Below are the maximum zone-centre phonon frequency without LO shift, Poisson's ratio and lattice parameter a of 11 crystals of space group R3. All values come from rigid-ion Morse calculations run in LAMMPS.

```
crystal	max. phonon at Γ, no LO shift (cm⁻¹)	Poisson's ratio	a (Å)
Zr2FeCuO6	826.50	0.29	5.301
Cr3FeO6	849.57	0.29	4.990
Mg2TiGeO6	830.86	0.29	5.029
MgTi2NiO6	799.40	0.29	5.085
Mg2TiSnO6	772.34	0.30	5.194
Ti2ZnNiO6	800.50	0.30	5.072
SrSc2TiO6	806.46	0.30	5.427
Mg2ZrTiO6	794.35	0.30	5.250
ScAl3O6	877.78	0.30	4.884
Mg2TiSiO6	857.14	0.31	4.964
Ti2AlCuO6	849.74	0.31	4.957
```

Of all the crystals listed, SrSc2TiO6 has the largest lattice parameter a at 5.427 Å, while ScAl3O6 has the smallest at 4.884 Å. As a rule of thumb for this table, the higher the maximum zone-centre phonon frequency without LO shift, the smaller the lattice parameter a, although the trend is not strict. One exception is Zr2FeCuO6 compared with MgTi2NiO6: Zr2FeCuO6 has the higher maximum zone-centre phonon frequency without LO shift of the two (826.50 cm⁻¹ against 799.40 cm⁻¹), yet its lattice parameter a is larger (5.301 Å against 5.085 Å). The same happens with SrSc2TiO6 and Mg2TiSnO6. The maximum zone-centre phonon frequency without LO shift of SrSc2TiO6, at 806.46 cm⁻¹, is higher than the 772.34 cm⁻¹ of Mg2TiSnO6, but the lattice parameter a of SrSc2TiO6 is larger, at 5.427 Å against 5.194 Å. Going down the group in the series Mg2TiSiO6 4.964 Å, Mg2TiGeO6 5.029 Å, Mg2TiSnO6 5.194 Å, the lattice parameter a increases at every step.